**Notes on density, volume per atom and band gap in crystals that contain germanium**

Table of density, volume per atom and band gap, calculated with PBEsol+U in SIESTA 5.4.2, covering 8 crystals that contain germanium. Mean atomic mass comes straight from the formula, not from the calculations.

| crystal | structure | density (g/cm³) | volume per atom (Å³) | band gap (eV) | mean atomic mass (u) |
|---|---|---|---|---|---|
| Si2GeO6 | C222 | 2.848 | 14.6 | 4.53 | 24.98 |
| ZrGeO4 | I-4m2 | 4.964 | 12.7 | 2.73 | 37.98 |
| TiGeN2O | Cc | 3.495 | 15.6 | 2.60 | 32.90 |
| SiGeO4 | Cmmm | 5.205 | 8.8 | 2.55 | 27.45 |
| SiGeO4 | P2_1/c | 5.220 | 8.7 | 2.50 | 27.45 |
| TiGeO4 | Cmmm | 5.007 | 10.2 | 1.30 | 30.75 |
| GeO2 | rutile | 5.984 | 9.7 | 0.93 | 34.88 |
| GeSnO4 | Cmmm | 6.366 | 11.1 | 0.33 | 42.56 |

Of all entries, Si2GeO6 shows the largest band gap (4.53 eV) and GeSnO4 the smallest (0.33 eV). The density broadly runs against the band gap: a larger band gap usually comes with a lower density. Against the trend, ZrGeO4 has a density of 4.964 g/cm³, higher than the 3.495 g/cm³ of TiGeN2O, even though its band gap of 2.73 eV is larger than the 2.60 eV of TiGeN2O. For the 3 entries that contain silicon, the mean band gap comes to 3.19 eV, against 1.58 eV for the others. For TiGeN2O and SiGeO4 (Cmmm) the band gap is almost equal (2.60 eV, 2.55 eV), while the density is 3.495 g/cm³ for the first and 5.205 g/cm³ for the second.